**Point defects in crystals that contain chlorine: maximum gap near the Fermi level and maximum atomic spin moment**

We use the unnamed code with HSE06 to calculate the maximum gap near the Fermi level and maximum atomic spin moment of 7 point defects in crystals that contain chlorine. The table shows the results. We first relax all structures with PBEsol and then carry out the calculations on them.

```
crystal        crystal structure                                      defect  max. gap near the Fermi level (eV)  max. spin moment of an atom (μB)
Na6BrCl5                    C2/m  Cl vacancy (site 1 of 3), cell of 35 atoms                               4.090                              0.02
Cs5RbCl6                   P-3m1  Cs vacancy (site 1 of 3), cell of 35 atoms                               6.199                              0.14
CdHClO                    P6_3mc                Cd vacancy, cell of 31 atoms                               3.416                              0.16
Na3Ag2Cl5                   Immm                Ag vacancy, cell of 29 atoms                               3.610                              0.18
Cd2H2BrClO2                 P3m1                                     11.1% S                               2.135                              0.48
Cs3Rb3IBr2Cl3               Cmm2                  Se-doped, cell of 36 atoms                               3.080                              0.76
Na6MnCl8                   Fm-3m  Cl vacancy (5-fold site), cell of 29 atoms                               2.961                              4.49
```

At 4.49 μB, the maximum atomic spin moment of the Cl vacancy in Na6MnCl8 is the largest maximum atomic spin moment in the table. The smallest maximum atomic spin moment belongs to the Cl vacancy in Na6BrCl5, with 0.02 μB. Crystals with a larger maximum gap near the Fermi level tend to have a smaller maximum atomic spin moment. The trend breaks for the Cs vacancy in Cs5RbCl6 and the Cl vacancy in Na6BrCl5. Although the maximum gap near the Fermi level of the Cs vacancy in Cs5RbCl6 is larger (6.199 eV, compared with 4.090 eV for the Cl vacancy in Na6BrCl5), the maximum atomic spin moment of the Cs vacancy in Cs5RbCl6 is larger (0.14 μB, compared with 0.02 μB).